Shear modulus, band gap, effective hole mass and transverse speed of sound for a set of crystals of space group C2/m

I calculated shear modulus, band gap, effective hole mass and transverse speed of sound for 17 crystals of space group C2/m with PBEsol, using the unnamed code. The results are collected in the table below.

\begin{tabular}{lrrrr}
\hline
crystal & shear modulus (GPa) & band gap (eV) & hole mass (mₑ) & transverse speed of sound (km/s) \\
\hline
Ca2Ti2MnO8 & 57 & 1.83 & 3.09 & 3.8 \\
MgAs2O6 & 36 & 2.45 & 2.93 & 3.0 \\
MgTiO3 & 68 & 2.83 & 2.15 & 4.2 \\
Mg2Nb2O7 & 33 & 3.40 & 1.54 & 2.9 \\
Si3GeO8 & 187 & 3.86 & 1.28 & 6.2 \\
Li3Ag5O4 & 12 & 0.82 & 0.83 & 1.4 \\
SrCa4O5 & 74 & 3.44 & 0.82 & 4.4 \\
Sc2Al2InN5 & 140 & 1.73 & 0.60 & 5.2 \\
BaW2S6 & 18 & 0.56 & 0.56 & 1.9 \\
Ca5SeS4 & 40 & 2.02 & 0.49 & 3.7 \\
YIn4N5 & 97 & 0.44 & 0.48 & 3.5 \\
NaIn3Ag2S6 & 26 & 0.30 & 0.43 & 2.2 \\
Ca3Zr2HfN6 & 135 & 0.37 & 0.39 & 4.7 \\
CaMgSe2 & 12 & 2.07 & 0.39 & 1.9 \\
In2IBr & 10 & 0.83 & 0.23 & 1.3 \\
SrCaZn4P4 & 46 & 0.71 & 0.21 & 3.2 \\
BaSrCd4P4 & 36 & 0.76 & 0.16 & 2.5 \\
\hline
\end{tabular}

In most cases I see a higher transverse speed of sound go along with a higher shear modulus. This does not hold for YIn4N5 and Ca2Ti2MnO8. Although YIn4N5 has the higher shear modulus (97 GPa against 57 GPa), its transverse speed of sound of 3.5 km/s is lower than that of Ca2Ti2MnO8, 3.8 km/s. The highest transverse speed of sound in the table belongs to Si3GeO8 (6.2 km/s), the lowest to In2IBr (1.3 km/s).